### The mean nearest-neighbour distance, Poisson's ratio, formation energy and density of crystals that contain aluminium

For 13 crystals that contain aluminium, we calculated the mean nearest-neighbour distance, Poisson's ratio, formation energy and density with MACE-MPA-0, using MACE. The results are collected in the table below.

```
crystal,structure,mean nearest-neighbour distance (Å),Poisson's ratio,formation energy (eV/atom),density (g/cm³)
AlRe3,R-3m,2.65,0.40,0.088,16.7
AlInAg2Se4,Ama2,2.49,0.38,-0.499,5.1
AlGa2InS6,R3,2.42,0.38,-0.602,4.1
Al3Cu,Cmmm,2.71,0.36,-0.036,4.0
TaAlCu,Cmmm,2.74,0.33,-0.103,10.0
AlFe2Cu,Pmmm,2.51,0.32,-0.077,6.9
TiAl3Co3Mo,R-3m,2.58,0.32,-0.218,6.3
Sc5Al3N8,P-6m2,2.07,0.31,-1.561,3.6
AlGa2As2P,Pm,2.42,0.29,-0.426,4.3
La2AlGaO6,P4/mmm,2.07,0.27,-3.117,6.8
Ga3AlN4,R-3m,2.10,0.26,-0.324,6.5
VMn2Al,Pm-3m,2.50,0.25,-0.327,6.3
HfTi3Al2C2,P3m1,2.32,0.24,-0.707,5.7
```

On the whole, the mean nearest-neighbour distance rises with the formation energy. Ga3AlN4 and AlInAg2Se4 run against this pattern. Ga3AlN4 has the higher formation energy (−0.324 eV/atom vs. −0.499 eV/atom), and still its mean nearest-neighbour distance, 2.10 Å, is smaller than the 2.49 Å found for AlInAg2Se4.